The following table gives the volume per atom, formation energy and density of 8 crystals that contain nitrogen. The values are results of r2SCAN calculations carried out in the unnamed code. The column of mean atomic mass derives from the formula alone, not from the calculations.

\begin{tabular}{lrrrrr}
\hline
crystal & structure & volume per atom (Å³) & formation energy (eV/atom) & density (g/cm³) & mean atomic mass (u) \\
\hline
ZrHf2TiN4 & P4mm & 11.29 & -1.89 & 10.15 & 69.0 \\
LaMgBN & P4/nmm & 15.85 & -0.77 & 4.93 & 47.0 \\
AlAsN2 & P3m1 & 14.31 & -0.31 & 3.77 & 32.5 \\
Y2ScGaN4 & R3m & 12.48 & -1.48 & 5.80 & 43.6 \\
ZnMoN2 & P-6m2 & 9.99 & -0.07 & 7.87 & 47.3 \\
Al4GaB7N12 & P3m1 & 7.83 & -1.00 & 3.72 & 17.6 \\
Mg2Sc6N & Fm-3m & 21.18 & -0.50 & 2.89 & 36.9 \\
WMoN2 & Imm2 & 10.13 & -0.30 & 12.61 & 77.0 \\
\hline
\end{tabular}

The highest density belongs to WMoN2 (12.61 g/cm³) and the lowest to Mg2Sc6N (2.89 g/cm³). Sorting the table by density shows the mean atomic mass increasing for the most part. The tendency fails for AlAsN2 relative to Mg2Sc6N: the density is higher for AlAsN2 (3.77 g/cm³, as against 2.89 g/cm³), whereas the mean atomic mass is lower (32.5 u, as against 36.9 u). Although its atoms are heavier, Mg2Sc6N is the less dense of the two because they take up more room, with a volume per atom of 21.18 Å³ against 14.31 Å³ for AlAsN2.